# Computed maximum gap near the Fermi level, distance to the site's neighbours and change in volume per atom for a set of point defects in crystals that contain phosphorus

For 15 point defects in crystals that contain phosphorus, we report the maximum gap near the Fermi level, distance to the site's neighbours and change in volume per atom as obtained from calculations with PBEsol, run in Quantum ESPRESSO.

| crystal | crystal structure | defect | max. gap near the Fermi level (eV) | mean distance to neighbours (Å) | change in volume (%) |
|---|---|---|---|---|---|
| PdP2 | C2/c | 6.25% Si | 0.22 | 2.3091 | -0.1 |
| Ga4As3P | Cm | 25% Si | 0.29 | 2.3918 | -0.7 |
| Ga2AsP | Cm | 16.7% Sn | 0.31 | 2.6109 | 5.0 |
| GaInP2 | R3m | Pb-doped, cell of 28 atoms | 0.48 | 2.6441 | 1.7 |
| GaIn2P3 | P3m1 | Zn-doped, cell of 36 atoms | 0.51 | 2.4057 | -0.3 |
| AlGaAsP | Fmm2 | 25% Ni | 0.64 | 2.2421 | -3.0 |
| InP | zinc blende | Li-doped, cell of 32 atoms | 0.74 | 2.4091 | -1.3 |
| AlGa2In2P5 | R3m | Zn-doped, cell of 30 atoms | 0.80 | 2.3722 | -0.4 |
| Al4As3P | Pmm2 | C-doped, −2.4% biaxial strain in the (001) plane, cell of 32 atoms | 0.88 | 1.9858 | -2.1 |
| PtP2 | Pa-3 | Co-doped, cell of 24 atoms | 1.00 | 2.2546 | -2.1 |
| GaP | zinc blende | 12.5% Si | 1.11 | 2.3018 | -1.0 |
| Ga3InP4 | P-43m | Zn-doped, cell of 32 atoms | 1.19 | 2.3523 | -0.4 |
| AlP | zinc blende | Si-doped, cell of 32 atoms | 1.41 | 2.2796 | -1.1 |
| P3N5 | Imm2 | O-doped, cell of 32 atoms | 2.26 | 1.6310 | 0.5 |
| NbPO5 | P4/nmm | Ta-doped, cell of 28 atoms | 3.26 | 1.9455 | -0.5 |

Across the table, crystals with a larger maximum gap near the Fermi level tend to have a smaller distance to the site's neighbours, although the trend is not strict. An example that runs the other way is Li-doped InP, whose maximum gap near the Fermi level of 0.74 eV is larger than the 0.22 eV of PdP2 with 6.25% Si, while its distance to the site's neighbours, 2.4091 Å, is larger than the 2.3091 Å found for PdP2 with 6.25% Si. The mean maximum gap near the Fermi level is 0.67 eV among the 8 crystals that contain gallium and 1.40 eV among the rest.